The mean nearest-neighbour distance, Young's modulus, minimum optical phonon frequency and density of 8 crystals of three elements are listed in the table below. All values were calculated at the GFN1-xTB level with tblite.

```
crystal   structure  mean nearest-neighbour distance (Å)  Young's modulus (GPa)  min. optical phonon at Γ (cm⁻¹)  density (g/cm³)
Al4GaP5         R3m                                2.404                  96.64                               58             2.55
Al7As3P4         Cm                                2.387                  87.92                               64             2.97
Si4Ge5Sn        I-4                                2.471                  94.25                               72             4.14
AlGa4As5        R3m                                2.473                  74.58                               36             4.80
Zr2CuSe4     spinel                                2.540                  60.34                               61             5.71
HfTi3C4        C2/m                                2.110                 327.88                              153             7.41
Hf2Ti5N7       Immm                                2.088                 272.32                               90             8.66
HfW3Se8          P1                                2.539                  60.48                               60             9.29
```

Among the crystals considered, HfTi3C4 has the highest Young's modulus, at 327.88 GPa, while the lowest Young's modulus, 60.34 GPa, is obtained for Zr2CuSe4. Crystals with a larger mean nearest-neighbour distance tend to have a lower Young's modulus.

This tendency does not hold for Al4GaP5 and Al7As3P4. Although Al4GaP5 has the larger mean nearest-neighbour distance of the two (2.404 Å against 2.387 Å), its Young's modulus, 96.64 GPa, is higher than that of Al7As3P4, 87.92 GPa. The mean Young's modulus amounts to 220.23 GPa for the 3 crystals that contain hafnium and to 82.75 GPa for the others.